Point defects in crystals that contain antimony, computed maximum shift of a host atom and outward shift of the neighbours

Calculated values of maximum shift of a host atom and outward shift of the neighbours for 7 point defects in crystals that contain antimony follow. Method: PBEsol. Program: VASP.

| crystal | crystal structure | defect | max. shift of a host atom (Å) | mean outward shift of neighbours (Å) |
|---|---|---|---|---|
| TaSbO5 | Pm | Sb-on-Ta antisite, cell of 28 atoms | 0.09 | 0.004 |
| TaNb3Sb4 | Pmm2 | Nb-on-Ta antisite, cell of 32 atoms | 0.01 | -0.003 |
| AlInSbN | P3m1 | Al-on-Sb antisite, cell of 36 atoms | 0.22 | -0.105 |
| Al2GaSbAs2 | P3m1 | Ga vacancy, cell of 23 atoms | 0.60 | -0.303 |
| AlInSbP | R3m | Al vacancy, cell of 27 atoms | 0.46 | -0.396 |
| Ga4InSb5 | R3m | Sb vacancy (site 2 of 5), cell of 29 atoms | 0.79 | -0.491 |
| AlIn4Sb5 | R3m | In vacancy (site 1 of 4), cell of 29 atoms | 0.51 | -0.495 |

The Sb vacancy in Ga4InSb5 has the largest maximum shift of a host atom in the table (0.79 Å), and the Nb-on-Ta antisite in TaNb3Sb4 has the smallest maximum shift of a host atom (0.01 Å). In most cases, the maximum shift of a host atom is smaller where the outward shift of the neighbours is larger.

One case against the trend: for the Sb-on-Ta antisite in TaSbO5 the outward shift of the neighbours is 0.004 Å and the maximum shift of a host atom is 0.09 Å, for the Nb-on-Ta antisite in TaNb3Sb4 the outward shift of the neighbours is -0.003 Å and the maximum shift of a host atom is 0.01 Å. The larger outward shift of the neighbours here comes with the larger maximum shift of a host atom. The mean maximum shift of a host atom is 0.49 Å among the 4 crystals that contain indium and 0.23 Å among the others.